Calculated Young's modulus, Debye temperature and Poisson's ratio for crystals that contain ruthenium

The table below lists the Young's modulus, Debye temperature and Poisson's ratio of 11 crystals that contain ruthenium, calculated with MACE-MPA-0 in MACE 0.3.16.

| crystal | structure | Young's modulus (GPa) | elastic Debye temperature (K) | Poisson's ratio |
|---|---|---|---|---|
| ThRu2 | cubic Laves | 37.1 | 127.3 | 0.47 |
| CoRu | NiAs type | 327.3 | 495.7 | 0.28 |
| ZrRuN | Pmn2_1 | 130.3 | 333.4 | 0.37 |
| Ru7Si4 | P-6m2 | 142.3 | 335.2 | 0.41 |
| RuGe | CsCl type | 228.2 | 397.1 | 0.35 |
| SrCaRu2O6 | Amm2 | 175.3 | 490.9 | 0.31 |
| Ca2TiRuO6 | P4/mmm | 182.0 | 568.5 | 0.33 |
| RuAsP | Pmn2_1 | 279.5 | 518.3 | 0.24 |
| Ni2PdPtRu2Si3 | Amm2 | 196.7 | 384.6 | 0.34 |
| Nb3Co3Ru5Mo | Pmm2 | 203.7 | 374.5 | 0.35 |
| Ru3Sb | Pmmn | 187.3 | 328.2 | 0.37 |

The Young's modulus was highest for CoRu (327.3 GPa) and lowest for ThRu2 (37.1 GPa). In most cases, the crystals with the higher Poisson's ratio showed the lower Young's modulus. RuGe and SrCaRu2O6 went against the tendency. The Poisson's ratio was higher for RuGe (0.35) than for SrCaRu2O6 (0.31), while the Young's modulus of RuGe (228.2 GPa) was higher than that of SrCaRu2O6 (175.3 GPa).